### Computed effective hole masses for a set of crystals that contain selenium

The following table lists 8 crystals that contain selenium together with their effective hole masses, values that were obtained from LDA calculations carried out in GPAW. The calculations start from crystal structures that had already been relaxed with PBEsol. The column of mean atomic masses stands apart from the rest, as these values follow from the formula rather than from the calculations.

| crystal | structure | hole mass (mₑ) | mean atomic mass (u) |
|---|---|---|---|
| Cs2SeCl6 | Fm-3m | 2.259 | 61.9 |
| Cd5PbTeSe5 | Cm | 1.065 | 107.6 |
| CsLiSe2 | P6_3/mmc | 0.973 | 74.4 |
| PtSn3Se2S6 | C2 | 0.921 | 75.1 |
| PbPSe3 | P2_1/c | 0.853 | 95.0 |
| Al2SeS | Pmn2_1 | 0.840 | 41.2 |
| WSe3 | P4/ncc | 0.586 | 105.2 |
| MgZnSe2 | Cm | 0.348 | 61.9 |

The mean atomic mass offers little guidance as to the effective hole mass here, since the two show no clear connection across the table. The largest effective hole mass in the table is found for Cs2SeCl6, namely 2.259 mₑ, and the smallest for MgZnSe2, namely 0.348 mₑ.